**Crystals of space group P6/mmm: formation energy and volume per atom**

10 crystals of space group P6/mmm with their formation energy and volume per atom, calculated with LAK in VASP.

| crystal | formation energy (eV/atom) | volume per atom (Å³) |
|---|---|---|
| CoSn | 0.278 | 17.36 |
| MgB2 | -0.145 | 9.47 |
| IrSn | -0.152 | 20.39 |
| CaSi2 | -0.194 | 20.18 |
| ScB2 | -0.850 | 10.20 |
| ZrNbB4 | -0.861 | 9.97 |
| HfNbB4 | -0.864 | 9.76 |
| ScNbB4 | -0.885 | 9.75 |
| TiNbB4 | -0.895 | 9.10 |
| TiB2 | -1.075 | 8.66 |

CoSn tops the table in formation energy with 0.278 eV/atom, and TiB2 comes last with -1.075 eV/atom. Crystals with a higher formation energy mostly have a larger volume per atom.

For MgB2 the formation energy is higher than for ScB2 (-0.145 eV/atom, -0.850 eV/atom), but the volume per atom is smaller (9.47 Å³, 10.20 Å³). A further exception: although the formation energy of CoSn (0.278 eV/atom) is higher than that of IrSn (-0.152 eV/atom), the volume per atom of CoSn (17.36 Å³) is smaller than that of IrSn (20.39 Å³). With one element replaced down its group (TiNbB4 -0.895 eV/atom, ZrNbB4 -0.861 eV/atom, HfNbB4 -0.864 eV/atom), formation energy does not change in one direction.